Calculated formation energy, mean nearest-neighbour distance and density of crystals of space group P3m1

Below are 8 crystals of space group P3m1. Their formation energy, mean nearest-neighbour distance and density were calculated using r2SCAN as implemented in the unnamed code. Note on the columns: the mean atomic mass is taken from the formula, not calculated.

| crystal | formation energy (eV/atom) | mean atomic mass (u) | mean nearest-neighbour distance (Å) | density (g/cm³) |
|---|---|---|---|---|
| MgZn5O6 | -1.838 | 37 | 1.97 | 5.240 |
| Ti2Ta2CN | -1.000 | 81 | 2.14 | 10.173 |
| AlB3AsN3 | -0.765 | 22 | 1.71 | 4.083 |
| Ta3MoN2 | -0.705 | 111 | 2.16 | 14.100 |
| AlAsN2 | -0.315 | 32 | 1.90 | 3.770 |
| Ga3Sb2P | -0.255 | 81 | 2.50 | 5.168 |
| Ga2In4Sb5As | -0.233 | 107 | 2.70 | 5.552 |
| AlIn2Sb2N | -0.030 | 86 | 2.38 | 5.481 |

AlIn2Sb2N has the highest formation energy in the table (-0.030 eV/atom), and MgZn5O6 the lowest formation energy (-1.838 eV/atom). In most cases a crystal with a larger mean nearest-neighbour distance also has a higher formation energy. Not every pair fits. MgZn5O6 has a mean nearest-neighbour distance of 1.97 Å and AlB3AsN3 one of 1.71 Å, yet the formation energy of MgZn5O6 (-1.838 eV/atom) is lower than that of AlB3AsN3 (-0.765 eV/atom). The 3 crystals that contain antimony have a mean formation energy of -0.173 eV/atom, against -0.925 eV/atom for the rest.

These calculations say nothing about whether every crystal here can be made, and some are known only on paper.